The table below lists the work function and density of states near the Fermi level of 6 films with (101) faces, all calculated with WC in SIESTA. Relaxed structures were taken from a prior step with r2SCAN.

```
crystal	crystal structure	film	work function (eV)	DOS within 0.2 eV of the Fermi level (states/eV per atom)
VO2(101)	rutile	9.5 Å	4.8	0.330
BaRh2As2(101)	I4/mmm	3.8 Å	4.0	1.140
Nb8Ru(101)	I4/mmm	6.1 Å	3.2	1.171
Zr2Rh(101)	I4/mcm	8.4 Å	3.2	1.264
Zr2Fe(101)	I4/mcm	4.2 Å	3.1	1.249
Sc3AlCu2(101)	P4/mmm	9.2 Å	3.0	1.179
```

Where the density of states near the Fermi level is higher, the work function is mostly smaller. For Zr2Rh(101) and Sc3AlCu2(101) the tendency does not hold. With 1.264 states/eV per atom, the density of states near the Fermi level of Zr2Rh(101) is higher than the 1.179 states/eV per atom of Sc3AlCu2(101), yet its work function, 3.2 eV, is larger than 3.0 eV. At one end of the range lies Zr2Rh(101), with a density of states near the Fermi level of 1.264 states/eV per atom. At the other lies VO2(101), with 0.330 states/eV per atom.